Calculated density of states near the Fermi level, surface energy and work function for films with (100) faces that contain vanadium

This page collects the density of states near the Fermi level, surface energy and work function of 12 films with (100) faces that contain vanadium, as calculated with PBEsol in Quantum ESPRESSO.

| crystal | crystal structure | film | DOS within 0.2 eV of the Fermi level (states/eV per atom) | surface energy (J/m²) | work function (eV) |
|---|---|---|---|---|---|
| VNi2(100) | Immm | 3.7 Å | 1.530 | 3.0 | 4.612 |
| Nb3V(100) | Pmma | 8.0 Å | 1.127 | 2.6 | 3.696 |
| V2CoRuGe2(100) | Pmn2_1 | 9.4 Å | 1.049 | 2.1 | 4.695 |
| V2Al5(100) | P4/mbm | 9.0 Å | 0.939 | 2.1 | 4.252 |
| NbVSe4(100) | Cmmm | 17.3 Å | 0.727 | 0.4 | 5.007 |
| VMoGe4(100) | P2_1/m | 18.9 Å | 0.636 | 2.0 | 4.760 |
| VSbTe4(100) | Pmn2_1 | 7.2 Å | 0.591 | 0.3 | 4.664 |
| VRuO4(100) | Cmmm | 13.0 Å | 0.565 | 1.1 | 5.324 |
| NbVO4(100) | P-42_1m | 7.0 Å | 0.494 | 1.1 | 5.219 |
| VMnO4(100) | Cmmm | 12.6 Å | 0.486 | 0.8 | 6.239 |
| HfVO4(100) | P-42_1m | 4.7 Å | 0.474 | 1.1 | 4.670 |
| Nb4V2C3N3(100) | C2/m | 9.1 Å | 0.448 | 2.5 | 3.875 |

Crystals with a larger work function mostly show a lower surface energy, with some exceptions. This does not hold for VRuO4(100) and VSbTe4(100). The work function of VRuO4(100) is larger (5.324 eV against 4.664 eV), but its surface energy of 1.1 J/m² is higher than the 0.3 J/m² of VSbTe4(100). The same happens with VNi2(100) and Nb4V2C3N3(100): VNi2(100) has the larger work function (4.612 eV vs 3.875 eV), while its surface energy (3.0 J/m²) is higher than that of Nb4V2C3N3(100) (2.5 J/m²). The work function of V2CoRuGe2(100) and of VSbTe4(100) is nearly identical, at 4.695 eV and 4.664 eV, yet the surface energy is 2.1 J/m² for V2CoRuGe2(100) and 0.3 J/m² for VSbTe4(100).